The table lists elastic constant C12, elastic constant C33 and Poisson's ratio for 13 crystals of space group R3m. All values were calculated with MACE-MPA-0 in MACE.

```
crystal      C12 (GPa)  C33 (GPa)  Poisson's ratio
MgGeN2            75.8     277.65             0.28
MoSiC2            77.0     297.20             0.28
HfWSnC           120.9     254.67             0.32
In5P3N2           51.4     150.60             0.33
NbVSiC           119.1     275.39             0.33
Zn4CdHg3Se8       32.3      88.42             0.34
Cd4Te2SeS         29.1      66.47             0.35
ZnSiSb2           41.6      70.84             0.36
YAsO3             81.8      72.71             0.36
Fe4CoNi3         113.7     304.34             0.37
Cd4HgSe2S3        35.6      73.21             0.37
MgCd4O5           67.9     165.68             0.39
Mg3Cu4O7         106.7     179.06             0.41
```

Sort the rows by elastic constant C12, and the elastic constant C33 mostly rises along with it. Exceptions exist. Take HfWSnC: its elastic constant C12, 120.9 GPa, is higher than that of MoSiC2, 77.0 GPa. Yet its elastic constant C33, 254.67 GPa, is lower than that of MoSiC2, 297.20 GPa. At the top for elastic constant C12 stands HfWSnC, with 120.9 GPa. At the bottom stands Cd4Te2SeS, with 29.1 GPa. Of the crystals, 3 contain selenium. Their mean elastic constant C12 is 32.3 GPa, against 85.6 GPa for the others.